Films with (010) faces: mean nearest-neighbour distance and surface energy

18 films with (010) faces were calculated with PET-MAD-S 1.6 in UPET. The table gives their mean nearest-neighbour distance and surface energy.

```
crystal           crystal structure    film  mean nearest-neighbour distance (Å)  surface energy (J/m²)
VW3(010)                       Cmmm   4.4 Å                               2.5795                   3.40
TaWSi2Ge2(010)                 Amm2   4.6 Å                               2.5833                   1.82
ScGaN2(010)                  Pmc2_1   5.9 Å                               1.9707                   1.79
HfTiGe2(010)                   Amm2   5.7 Å                               2.6897                   1.60
Hf2TiN3(010)                   Immm   4.5 Å                               2.1717                   1.51
AlB3PN3(010)                     Cm   4.2 Å                               1.5538                   1.35
TiSi(010)                      Cmmm   4.1 Å                               2.5955                   1.25
ZrPtGe2(010)                 Pmn2_1  12.4 Å                               2.5929                   1.24
LuTaO4(010)                      Pc  10.1 Å                               1.9655                   1.02
Al2PN(010)                       Cm  15.6 Å                               1.9926                   0.97
Al5As4P(010)                     Cm   8.0 Å                               2.3958                   0.86
Al2GaInP4(010)                   Cm   7.9 Å                               2.3577                   0.86
IrMoO5(010)                    Amm2   9.9 Å                               1.8640                   0.86
BaGa2As2(010)                P2_1/c   9.9 Å                               2.5651                   0.77
Ga2In3As2P3(010)               Imm2   4.1 Å                               2.4184                   0.56
CoTe2(010)                     Pnnm   9.3 Å                               2.5073                   0.39
Rb2K3Cl5(010)                  C2/m   5.3 Å                               3.1809                   0.24
Sn2Sb2Se5(010)                   Cm  11.8 Å                               2.6680                   0.06
```

- VW3(010) has the highest surface energy in the table, 3.40 J/m², and Sn2Sb2Se5(010) the lowest, 0.06 J/m².
- The mean nearest-neighbour distance and the surface energy do not follow each other in any clear way here.
- The mean nearest-neighbour distance barely differs between VW3(010) (2.5795 Å) and BaGa2As2(010) (2.5651 Å). The surface energy does: 3.40 J/m² against 0.77 J/m².